Using Quantum ESPRESSO at the PBEsol+U level, we have calculated the minimum direct gaps of 8 crystals of two elements. The results are collected in the table below. Prior to these calculations, all structures were relaxed using PBE. The mean atomic mass listed in the table is obtained from the composition alone and not from the calculations.

```json
[
  {"crystal": "ZnTe", "structure": "wurtzite", "minimum direct gap (eV)": 1.07, "mean atomic mass (u)": 96.49},
  {"crystal": "TiO2", "structure": "C2/m", "minimum direct gap (eV)": 3.22, "mean atomic mass (u)": 26.62},
  {"crystal": "TiO2", "structure": "Pnma", "minimum direct gap (eV)": 3.43, "mean atomic mass (u)": 26.62},
  {"crystal": "ZnO", "structure": "rock salt", "minimum direct gap (eV)": 1.91, "mean atomic mass (u)": 40.69},
  {"crystal": "TiO2", "structure": "fluorite", "minimum direct gap (eV)": 2.27, "mean atomic mass (u)": 26.62},
  {"crystal": "TiO2", "structure": "P4_2/mnm", "minimum direct gap (eV)": 2.10, "mean atomic mass (u)": 26.62},
  {"crystal": "CdTe", "structure": "wurtzite", "minimum direct gap (eV)": 0.50, "mean atomic mass (u)": 120.00},
  {"crystal": "TiO2", "structure": "I4_1/amd", "minimum direct gap (eV)": 2.74, "mean atomic mass (u)": 26.62}
]
```

In broad terms, the mean atomic mass tends to be lower where the minimum direct gap is larger. The mean minimum direct gap is 2.75 eV for the 5 crystals that contain titanium and 1.16 eV for all others. TiO2 (Pnma) shows the largest minimum direct gap of the set (3.43 eV). At the other end lies CdTe, with 0.50 eV.